### Mean nearest-neighbour distance and density of elemental crystals, calculated values

The following table holds 10 elemental crystals together with their mean nearest-neighbour distance and density, all calculated by me with optB86b-vdW in VASP.

```
crystal        mean nearest-neighbour distance (Å)  density (g/cm³)
Si (I-43m)                                  2.3494             2.10
Si (Ia-3)                                   2.3405             2.54
Ge (I4/mmm)                                 2.4870             4.76
Ge (P6_3/mmc)                               2.4911             5.05
As (Cmce)                                   2.5072             5.42
Se (C2/m)                                   2.6853             5.77
Mn (bcc)                                    2.3981             8.59
Co (fcc)                                    2.4649             9.24
Pd (bcc)                                    2.6919            11.77
Ir (hcp)                                    2.7261            22.10
```

Crystals with a larger mean nearest-neighbour distance mostly have a higher density as well. One counterexample is Ge (P6_3/mmc) compared with Mn. Its mean nearest-neighbour distance is larger (2.4911 Å versus 2.3981 Å), while its density is lower (5.05 g/cm³ versus 8.59 g/cm³).

Likewise, As has a larger mean nearest-neighbour distance than Co (2.5072 Å against 2.4649 Å), but I find its density to be lower: 5.42 g/cm³ against 9.24 g/cm³. The mean nearest-neighbour distance ranges from 2.3405 Å for Si (Ia-3) up to 2.7261 Å for Ir.